Computed maximum atomic spin moment and gap between filled and empty levels for point defects in crystals that contain manganese

Collected here are the maximum atomic spin moment and gap between filled and empty levels of 16 point defects in crystals that contain manganese. None of the values is taken from experiment, since each was obtained in an r2SCAN+rVV10 calculation with the unnamed code. The structures used here were not relaxed in the present calculations but had previously been relaxed with r2SCAN.

| crystal | crystal structure | defect | max. spin moment of an atom (μB) | gap between filled and empty levels (eV) |
|---|---|---|---|---|
| Li2MnO3 | C2/m | F-doped, cell of 36 atoms | 3.2 | 0.80 |
| MnF2 | P4_2/mnm | Fe-doped, cell of 24 atoms | 4.2 | 1.26 |
| MnSiN2 | Pna2_1 | Sb-doped, cell of 32 atoms | 3.9 | 0.42 |
| MnS | I-4m2 | Bi-doped, cell of 32 atoms | 4.1 | 0.00 |
| Cs2MnTe2 | C2/c | Rb-doped, cell of 30 atoms | 4.4 | 2.52 |
| Ba2MnMoO6 | Fm-3m | H interstitial, cell of 31 atoms | 4.1 | 0.00 |
| Rb2MnS2 | Ibam | S vacancy, cell of 29 atoms | 4.2 | 0.90 |
| MnIn2O4 | spinel | N-doped, cell of 28 atoms | 4.1 | 0.33 |
| MnCO3 | R-3c | F interstitial, cell of 41 atoms | 4.3 | 0.46 |
| MnNiO3 | R-3 | O interstitial, cell of 41 atoms | 2.4 | 1.53 |
| MnMoO4 | P2/c | Mo vacancy, cell of 23 atoms | 2.9 | 0.00 |
| MnAlO3 | P-1 | N-doped, cell of 30 atoms | 3.2 | 1.04 |
| Sc2MnSe4 | spinel | Sc vacancy, cell of 27 atoms | 4.2 | 0.00 |
| MgMnCr4Se8 | F-43m | Cr interstitial, cell of 29 atoms | 4.3 | 0.00 |
| MnSnO3 | R-3 | Sn-on-Mn antisite, cell of 40 atoms | 4.2 | 1.20 |
| MnHO2 | P2_1/c | Cl-doped, cell of 32 atoms | 3.9 | 0.00 |

Sorting the crystals by gap between filled and empty levels does not bring their maximum atomic spin moment into any recognizable order.